## Results for crystals that contain silver: formation energy, band gap and bulk modulus

Below are the formation energy, band gap and bulk modulus of 7 crystals that contain silver. All values were calculated with PBE+D3 in CP2K 2026.2.

| crystal | structure | formation energy (eV/atom) | band gap (eV) | bulk modulus (GPa) |
|---|---|---|---|---|
| LiAgBrCl | P4/mmm | -1.16 | 1.04 | 38 |
| Na2CuAgI4 | P-42m | -0.86 | 1.57 | 20 |
| LiIn2AgSe4 | I-4 | -0.68 | 0.78 | 42 |
| CuAg3I4 | P-43m | -0.38 | 1.01 | 33 |
| GaAgTe2 | I-42d | -0.27 | 0.25 | 46 |
| La2Cu2Ag | P4/mbm | -0.23 | 0.00 | 58 |
| LiAgH2 | R-3m | -0.11 | 0.77 | 36 |

The lowest bulk modulus in the table belonged to Na2CuAgI4 (20 GPa), the highest to La2Cu2Ag (58 GPa). A higher bulk modulus tended to go with a smaller band gap. A counterexample was LiAgBrCl compared with CuAg3I4. Its bulk modulus of 38 GPa exceeded the 33 GPa of CuAg3I4, but its band gap of 1.04 eV was larger than the 1.01 eV of CuAg3I4.